Collected here are 14 crystals of space group Fd-3m together with their band gaps, as calculated in VASP with LDA. The crystal structures had been relaxed beforehand with a different method, PBEsol. The mean atomic mass needs no calculation of the crystal, since it follows from the formula alone.

```
crystal   band gap (eV)  mean atomic mass (u)
Zr2CN              0.00                 52.12
Fe3O4              0.00                 33.08
La2Ti2O7           2.82                 44.14
CsW2O6             0.00                 66.29
Mn3O4              0.00                 32.69
Ta2Cd2O7           1.95                 63.52
LiAl               0.00                 16.96
Ta2Zn2O7           1.56                 54.97
La2Zr2O7           3.85                 52.02
La2Hf2O7           4.23                 67.89
Ca2Ta2O7           2.31                 50.37
RbOs2O6            0.00                 62.44
Ta2Sn2O7           1.45                 64.66
RbGaO2             2.47                 46.80
```

Along the series La2Ti2O7 2.82 eV, La2Zr2O7 3.85 eV, La2Hf2O7 4.23 eV, in which a single element moves down its group, the band gap rises at each step. For these crystals, there is no evident connection between the mean atomic mass and the band gap.